Listed below are Debye temperature, elastic constant C44 and density of 14 crystals that contain tellurium. All values were calculated with PBEsol using VASP.

| crystal | structure | elastic Debye temperature (K) | C44 (GPa) | density (g/cm³) |
|---|---|---|---|---|
| Rb2TeBr6 | Fm-3m | 127 | 8.0 | 4.202 |
| RbAuTe | P6_3/mmc | 151 | 11.2 | 6.894 |
| Cd2HgTe2S | P3m1 | 159 | 12.1 | 6.343 |
| MgCd3Te4 | P-43m | 163 | 18.5 | 5.323 |
| ZnPb2Te2S | P-3m1 | 168 | 21.5 | 7.862 |
| ZnIn2Te4 | I-4 | 174 | 21.4 | 5.832 |
| BaAl2Te4 | I422 | 184 | 19.0 | 4.898 |
| SnPb4Te5 | I4/mmm | 193 | 15.1 | 7.979 |
| ZnTe | zinc blende | 226 | 32.7 | 5.737 |
| Mg2Cd2TeS3 | R3m | 228 | 13.2 | 4.005 |
| Mg6TeSe3S2 | P3m1 | 249 | 12.1 | 3.063 |
| Ca2MgTe3 | P-3m1 | 254 | 30.6 | 4.592 |
| ThTeO | P4/nmm | 302 | 77.7 | 9.882 |
| B2TeC | I-42d | 718 | 173.6 | 5.909 |

B2TeC has the highest Debye temperature in the table, 718 K. The lowest belongs to Rb2TeBr6, with 127 K. Broadly, elastic constant C44 rises with Debye temperature. An exception is Mg6TeSe3S2. Its Debye temperature, 249 K, is higher than that of ZnPb2Te2S, 168 K, but its elastic constant C44, 12.1 GPa, is lower than the 21.5 GPa of ZnPb2Te2S.